## Table: density, density of states near the Fermi level and volume per atom of crystals of space group F-43m that contain platinum

This table covers 10 crystals of space group F-43m that contain platinum. It shows density, density of states near the Fermi level and volume per atom. These were computed with PBEsol, using VASP 6.6.1.

```
crystal   density (g/cm³)  DOS within 0.2 eV of the Fermi level (states/eV per atom)  volume per atom (Å³)
AlNiAgPt           11.539                                                        0.5                 13.98
MnAgPtGe           11.700                                                        0.4                 15.28
ScGaAgPt           10.688                                                        0.4                 16.22
TiAlPt4            14.559                                                        0.7                 16.26
AgAu2Pt            17.654                                                        0.3                 16.39
YZrPt4             15.054                                                        0.6                 17.66
MnAgPtPb           13.215                                                        0.4                 17.75
SrZrPt4            14.608                                                        0.5                 18.17
BaNbPt4            15.133                                                        1.2                 18.48
LaInPt4            15.431                                                        0.5                 18.55
```

The volume per atom ranges from 13.98 Å³ for AlNiAgPt to 18.55 Å³ for LaInPt4. Compare density and volume per atom. In most cases, the crystal with the higher density also has the larger volume per atom. AgAu2Pt and SrZrPt4 are one exception. The density of AgAu2Pt is higher (17.654 g/cm³ against 14.608 g/cm³). But its volume per atom is smaller (16.39 Å³ against 18.17 Å³). Rule: density = mean atomic mass / volume per atom. Take the mass in u and the volume in Å³. The factor 1.6605 then gives g/cm³. Split the table in two. The 5 crystals that contain silver have a mean volume per atom of 15.92 Å³. The rest have a mean of 17.82 Å³.